For 6 point defects in crystals that contain lithium, the outward shift of the neighbours, defect formation energy and maximum shift of a host atom were calculated with r2SCAN+D3(BJ) using the unnamed code. The results are tabulated below.

| crystal | crystal structure | defect | mean outward shift of neighbours (Å) | defect formation energy (eV) | max. shift of a host atom (Å) |
|---|---|---|---|---|---|
| LiIn2Ru | Heusler | Li vacancy, cell of 31 atoms | -0.111 | 0.782 | 0.1 |
| Li4MgHg2Ge | R3m | Li-on-Hg antisite (14-fold site), cell of 32 atoms | -0.002 | 0.293 | 0.1 |
| LiPd2Ge | Heusler | Li-on-Pd antisite, cell of 32 atoms | -0.001 | 0.091 | 0.0 |
| Li2In2SeS3 | C2 | Se-on-S antisite (site 2 of 2), cell of 48 atoms | 0.091 | 0.331 | 0.1 |
| NaLiNb2O6 | R3 | O vacancy (3-fold site), cell of 39 atoms | 0.093 | 6.400 | 0.2 |
| NaLi3H4 | Pm-3m | Li vacancy, cell of 31 atoms | 0.223 | 3.472 | 0.3 |

In most cases, a crystal with a higher defect formation energy also showed a larger maximum shift of a host atom. The O vacancy in NaLiNb2O6 and the Li vacancy in NaLi3H4 were one exception. Although the O vacancy in NaLiNb2O6 had the higher defect formation energy (6.400 eV, against 3.472 eV for the Li vacancy in NaLi3H4), its maximum shift of a host atom of 0.2 Å was smaller than the 0.3 Å of the Li vacancy in NaLi3H4. The defect formation energy ranged from 0.091 eV for the Li-on-Pd antisite in LiPd2Ge up to 6.400 eV for the O vacancy in NaLiNb2O6. The defects were neutral. Their energies were taken with atoms exchanged with the pure elements.